### Table of volume per atom and formation energy for crystals of space group P6/mmm

This table holds calculated volume per atom and formation energy for 9 crystals of space group P6/mmm. The method was MACE-MPA-0, run in MACE. The column of mean atomic mass is not output of the calculations. It is taken from the formula.

| crystal | volume per atom (Å³) | mean atomic mass (u) | formation energy (eV/atom) |
|---|---|---|---|
| HfBe2 | 13.162 | 65.50 | -0.178 |
| ScCo6Ge6 | 13.307 | 64.18 | -0.366 |
| YNi5 | 13.673 | 63.73 | -0.318 |
| Ru6MoSi6 | 14.049 | 66.99 | -0.193 |
| NbSi2 | 14.883 | 49.69 | -0.056 |
| YCu5 | 15.164 | 67.77 | -0.191 |
| LaMn2Ni3 | 15.538 | 70.81 | -0.168 |
| BaAu5 | 23.854 | 187.03 | -0.335 |
| EuGe2 | 24.250 | 99.07 | -0.512 |

In most pairs of crystals, the one with the higher mean atomic mass also has the larger volume per atom. HfBe2 is an exception. Its mean atomic mass is higher than that of NbSi2, 65.50 u against 49.69 u. Yet its volume per atom is smaller, 13.162 Å³ against 14.883 Å³. The volume per atom ranges from 13.162 Å³ for HfBe2 to 24.250 Å³ for EuGe2.